## Computed maximum shift of a host atom and outward shift of the neighbours for germanium vacancies in crystals that contain germanium

The table below gives maximum shift of a host atom and outward shift of the neighbours for 10 germanium vacancies in crystals that contain germanium. All values were obtained from GFN1-xTB calculations carried out in tblite.

| crystal | crystal structure | defect | max. shift of a host atom (Å) | mean outward shift of neighbours (Å) |
|---|---|---|---|---|
| Ge9Sn | R3m | Ge vacancy (site 8 of 9), cell of 29 atoms | 0.131 | -0.1 |
| SiGe7 | P3m1 | Ge vacancy (site 5 of 7), cell of 31 atoms | 0.150 | -0.1 |
| SiGe6 | R-3m | Ge vacancy (site 2 of 6), cell of 55 atoms | 0.172 | -0.2 |
| Si3Ge2 | R3m | Ge vacancy (site 1 of 4), cell of 39 atoms | 0.314 | -0.2 |
| Si4Ge2SnC3 | P3m1 | Ge vacancy (3-fold site), cell of 29 atoms | 0.515 | -0.5 |
| Si2Ge | C2/m | Ge vacancy, −3% biaxial strain in the (001) plane, cell of 35 atoms | 0.547 | -0.4 |
| SiGe6Sn5 | P31m | Ge vacancy (site 1 of 3), cell of 35 atoms | 0.650 | -0.4 |
| Si2GeSn3 | P3m1 | Ge vacancy, cell of 23 atoms | 1.326 | -0.7 |
| GeSn | P3m1 | Ge vacancy (next to 3 Ge and 1 Sn), cell of 31 atoms | 1.608 | -0.5 |
| Si3Ge4Sn3 | Cm | Ge vacancy (next to 3 Ge and 1 Si), cell of 29 atoms | 2.295 | -0.6 |

The maximum shift of a host atom ranges from 0.131 Å for the Ge vacancy in Ge9Sn to 2.295 Å for the Ge vacancy in Si3Ge4Sn3. In general, the maximum shift of a host atom is smaller where the outward shift of the neighbours is larger, with some exceptions. Compared with the Ge vacancy in Si4Ge2SnC3, the Ge vacancy in SiGe6Sn5 has a larger outward shift of the neighbours (-0.4 Å versus -0.5 Å) but a maximum shift of a host atom that is larger (0.650 Å versus 0.515 Å), contrary to the general tendency.